Maximum shift of a host atom and outward shift of the neighbours of point defects in crystals that contain selenium

The values in the following table are the maximum shift of a host atom and outward shift of the neighbours of 13 point defects in crystals that contain selenium. I obtained them from PET-OMat-S calculations carried out in UPET 0.3.1.

\begin{tabular}{lrrrr}
\hline
crystal & crystal structure & defect & max. shift of a host atom (Å) & mean outward shift of neighbours (Å) \\
\hline
Zn5Se2S3 & R3m & S vacancy (site 3 of 3), cell of 29 atoms & 0.722 & -0.20 \\
Sn3Pb3Se5S & P3m1 & Sn-on-Se antisite (site 2 of 5), cell of 36 atoms & 0.088 & -0.02 \\
Cd2SeS & R3m & S vacancy (site 1 of 2), cell of 31 atoms & 0.798 & -0.19 \\
WSeS & – & W-on-S antisite, sheet, cell of 36 atoms & 0.042 & 0.02 \\
Zn2SeS & P3m1 & Zn vacancy (site 1 of 6), cell of 35 atoms & 0.166 & -0.15 \\
MnZnSe2 & R3m & Se vacancy (next to 3 Mn and 1 Zn), cell of 27 atoms & 0.948 & -0.42 \\
Sc4Se3S3 & – & S vacancy (3-fold site), sheet, cell of 19 atoms & 0.208 & 0.19 \\
Pb3SeS2 & C2/m & Se-on-S antisite (site 3 of 3), cell of 36 atoms & 0.065 & 0.05 \\
ZnCdSeS & R3m & S vacancy, cell of 27 atoms & 0.544 & -0.26 \\
BiSb3Te4Se2 & – & Se vacancy (next to 1 Bi and 5 Sb), sheet, cell of 19 atoms & 0.397 & -0.14 \\
Zn3Cd3Se2S4 & P3m1 & Se vacancy (next to 1 Cd and 3 Zn), cell of 35 atoms & 0.818 & -0.08 \\
SnSe2 & – & Sn vacancy, sheet, cell of 35 atoms & 1.183 & -0.27 \\
HgAl2Se4 & spinel & Hg-on-Al antisite, cell of 28 atoms & 0.250 & 0.19 \\
\hline
\end{tabular}

I see a general tendency for the maximum shift of a host atom to be smaller in crystals whose outward shift of the neighbours is larger. The Se vacancy in Zn3Cd3Se2S4 has a larger outward shift of the neighbours than the S vacancy in ZnCdSeS (-0.08 Å against -0.26 Å), yet its maximum shift of a host atom is larger: 0.818 Å against 0.544 Å.